## Calculated values of minimum direct gaps: crystals of four elements

Listed here are 18 crystals of four elements together with their minimum direct gaps, as calculated in VASP 6.6.1 at the r2SCAN+D3(BJ) level. The crystal structures were relaxed beforehand with PBEsol. The mean atomic mass is not a calculated result but follows directly from the formula.

\begin{tabular}{lrr}
\hline
crystal & minimum direct gap (eV) & mean atomic mass (u) \\
\hline
SrCaCd4Sb4 (P-3m1) & 0.5 & 106 \\
Cs2GePbBr6 (P4/mmm) & 0.8 & 103 \\
AlGaIn2Sb4 (Pm) & 0.5 & 102 \\
CdCu2SiTe4 (I-42m) & 0.8 & 97 \\
Ga2In4As3P3 (Cm) & 0.7 & 76 \\
AlInSbP (P3m1) & 0.4 & 74 \\
Al2Ga2InAs5 (I-4m2) & 1.1 & 68 \\
Be2Cd3TeS4 (I-4m2) & 1.3 & 61 \\
Rb2InAgCl6 (Fm-3m) & 1.4 & 61 \\
MgZnCd2S4 (P3m1) & 2.2 & 55 \\
ZnGe2SnN4 (Cm) & 1.1 & 48 \\
SrCaSn2O6 (P4/mmm) & 3.4 & 46 \\
Mg4SbNCl2 (I-4m2) & 1.3 & 38 \\
Mg2ZnCdO4 (Amm2) & 2.0 & 36 \\
Al2GaP2N (Cm) & 0.8 & 33 \\
CdSiH2O4 (Pm) & 3.2 & 26 \\
LiAgH2O2 (Pma2) & 2.3 & 25 \\
AlBPN (Pmc2\_1) & 1.3 & 21 \\
\hline
\end{tabular}

The minimum direct gap ranges from 0.4 eV for AlInSbP to 3.4 eV for SrCaSn2O6. As a rule, though not always, a higher mean atomic mass comes with a smaller minimum direct gap. Compare Rb2InAgCl6 and Al2GaP2N: the mean atomic mass is higher for Rb2InAgCl6 (61 u as opposed to 33 u), yet the minimum direct gap of Rb2InAgCl6 is larger, at 1.4 eV against 0.8 eV. Crystals that contain oxygen, of which there are 4, have a mean minimum direct gap of 2.7 eV. The rest average 1.0 eV.